Mean nearest-neighbour distance and surface energy of films with (100) faces

Below are mean nearest-neighbour distance and surface energy of 9 films with (100) faces. The values come from PET-MAD-S 1.6 calculations run in UPET.

```
crystal         crystal structure    film  mean nearest-neighbour distance (Å)  surface energy (J/m²)
TaNb3V2C6(100)               C2/m   9.2 Å                                2.096                  3.326
ZrTiN(100)                   Cmmm  13.9 Å                                2.133                  2.165
PtGe(100)                    Pnma   5.7 Å                                2.462                  1.289
Rb2PtS2(100)                 Immm   7.4 Å                                2.652                  0.981
ThSb2(100)                 P4/nmm   4.4 Å                                3.015                  0.807
Al5As4P(100)                 Imm2   4.0 Å                                2.357                  0.692
Mg2Zn3Te5(100)               Imm2   4.4 Å                                2.606                  0.299
Sn(100)                      Imma   5.8 Å                                3.011                  0.285
InCl(100)                    Cmcm   6.4 Å                                2.743                  0.219
```

As a rule, the surface energy is lower in crystals whose mean nearest-neighbour distance is larger. Rb2PtS2(100) and Al5As4P(100) break the pattern. Mean nearest-neighbour distance: 2.652 Å for Rb2PtS2(100), 2.357 Å for Al5As4P(100). Surface energy: 0.981 J/m² for Rb2PtS2(100), 0.692 J/m² for Al5As4P(100), so the surface energy of Rb2PtS2(100) is higher.